# The band gap and Young's modulus of crystals that contain strontium from calculation

Calculated values of band gap and Young's modulus for 17 crystals that contain strontium are collected in the table. All calculations used PBEsol and were run in VASP 6.6.1. Band gaps from PBEsol usually lie below experiment.

| crystal | structure | band gap (eV) | Young's modulus (GPa) |
|---|---|---|---|
| SrCaPCl | P4/mmm | 0.00 | 73.7 |
| Sr2InSbO6 | P4/mmm | 0.00 | 169.1 |
| SrAl2Si2 | P-3m1 | 0.00 | 96.5 |
| SrRu2As2 | I4/mmm | 0.00 | 119.9 |
| BaSrAsCl | P4/mmm | 0.00 | 54.2 |
| BaSrCd4As4 | C2/m | 0.20 | 73.7 |
| Sr3CdO4 | Pm-3m | 0.58 | 148.6 |
| Sr2ZnN2 | I4/mmm | 0.77 | 95.8 |
| Sr2CuAuO4 | C2/m | 1.10 | 90.5 |
| SrAgTeF | P4/nmm | 1.33 | 61.0 |
| SrMgTe2 | R-3m | 1.62 | 58.4 |
| SrZrAl2O6 | P4/mmm | 1.72 | 348.0 |
| Ba3SrO4 | Pm-3m | 1.95 | 105.9 |
| Sr4SeS3 | Pm-3m | 2.20 | 81.6 |
| BaSrHf2O6 | Cmmm | 3.51 | 256.3 |
| SrZrO3 | Pnma | 3.73 | 221.9 |
| K2SrC2O6 | R-3m | 3.93 | 52.8 |

Of the crystals listed, 3 contain arsenic. Their band gap averages 0.07 eV, that of the others 1.60 eV. Between the band gap and the Young's modulus of these crystals there is no clear connection.